This memo covers 10 films that contain fluorine. For each one the table gives the mean nearest-neighbour distance and surface energy, calculated with PET-MAD-S 1.6 in UPET.

| crystal | crystal structure | film | mean nearest-neighbour distance (Å) | surface energy (J/m²) |
|---|---|---|---|---|
| InCuF4(100) | C2/m | 6.9 Å | 2.006 | 0.95 |
| YTeF(100) | P4/nmm | 10.1 Å | 2.597 | 0.70 |
| MgZnF4(100) | Cmmm | 9.7 Å | 1.969 | 0.65 |
| Cd2HgF6(100) | Immm | 7.7 Å | 2.294 | 0.63 |
| SrGeF6(110) | Fm-3m | 11.9 Å | 1.868 | 0.60 |
| SrCaF4(11-20) | R-3m | 4.0 Å | 2.276 | 0.59 |
| BaF2(010) | Pnma | 4.1 Å | 2.554 | 0.50 |
| SnF2(001) | P4_12_12 | 6.1 Å | 2.147 | 0.48 |
| Li2PtF6(001) | P4_2/mnm | 9.2 Å | 1.930 | 0.42 |
| BaIF(100) | P4/nmm | 11.5 Å | 2.898 | 0.39 |

I see no clear relation between surface energy and mean nearest-neighbour distance in this table. BaIF(100) has the largest mean nearest-neighbour distance in the table, at 2.898 Å, and SrGeF6(110) the smallest mean nearest-neighbour distance, at 1.868 Å.